In this section we turn to 7 films that contain sodium, whose ionisation energy, band gap and electron affinity were calculated with r2SCAN+D3(BJ) using VASP and are set out in the table below. It should be said that the structures were not relaxed in these calculations but had been relaxed beforehand with r2SCAN.

```
crystal        crystal structure    film  ionisation energy (eV)  band gap (eV)  electron affinity (eV)
NaH(110)               rock salt   6.8 Å                   4.414          3.455                    0.96
NaAlSi(100)               P4/nmm   8.2 Å                   3.416          0.223                    3.19
NaZnSb(100)               P4/nmm  11.0 Å                   3.688          0.208                    3.48
Na3BrCl2(110)             I4/mmm   5.7 Å                   7.001          5.655                    1.35
Na3BiO4(010)                P2/c  13.4 Å                   4.981          1.453                    3.53
Na3Sb(110)                 Fm-3m  10.7 Å                   3.357          0.675                    2.68
NaHO(010)                 P2_1/m   5.1 Å                   4.437          3.086                    1.35
```

A tendency can be seen between the two properties, in that a larger band gap usually comes with a higher ionisation energy. A departure from this tendency is seen for NaH(110) and Na3BiO4(010). Of the two, NaH(110) has the larger band gap, 3.455 eV compared with 1.453 eV, whereas its ionisation energy, 4.414 eV, is lower than the 4.981 eV of Na3BiO4(010).